### Data on crystals that contain indium: band gap, effective hole mass and effective electron mass

This table collects the calculated band gap, effective hole mass and effective electron mass of 15 crystals that contain indium. All values come from PBE calculations carried out in SIESTA 5.4.2. Before these calculations, the crystal structures were relaxed with PBEsol.

| crystal | structure | band gap (eV) | hole mass (mₑ) | electron mass (mₑ) |
|---|---|---|---|---|
| LuGa2InO6 | P-3m1 | 1.75 | 2.4 | 0.3 |
| In3AsO6 | R3 | 1.89 | 2.4 | 3.8 |
| In3BiO6 | R3 | 1.80 | 2.3 | 0.8 |
| Al3InO6 | R32 | 3.72 | 1.8 | 0.4 |
| ScAl2InO6 | P-3m1 | 2.98 | 1.6 | 0.5 |
| Sc2In4O9 | Cm | 1.86 | 1.3 | 0.3 |
| InGaZnO4 | R3m | 1.35 | 1.1 | 0.2 |
| Zn3In2O6 | R3m | 0.77 | 0.9 | 0.2 |
| ScAlInN3 | P3m1 | 1.68 | 0.7 | 0.5 |
| AlGa2InS6 | R3 | 1.06 | 0.6 | 0.1 |
| YAlInN3 | C2/m | 1.55 | 0.6 | 0.2 |
| ScInN2 | Pmmn | 1.78 | 0.6 | 0.8 |
| InAlN2 | Pmc2_1 | 1.53 | 0.5 | 0.2 |
| AlGa3In2N6 | P31m | 1.37 | 0.4 | 0.1 |
| AlGa2In3N6 | P31m | 0.68 | 0.3 | 0.1 |

The effective hole masses and band gaps broadly rise together: crystals with a larger effective hole mass mostly show a larger band gap. Compare InGaZnO4 with ScInN2: the effective hole mass is 1.1 mₑ for InGaZnO4 and 0.6 mₑ for ScInN2, so larger for InGaZnO4, whereas the band gap of InGaZnO4, 1.35 eV, is smaller than that of ScInN2, 1.78 eV. Averaged over the 8 crystals that contain oxygen, the effective hole mass is 1.7 mₑ. For the others the mean is 0.5 mₑ.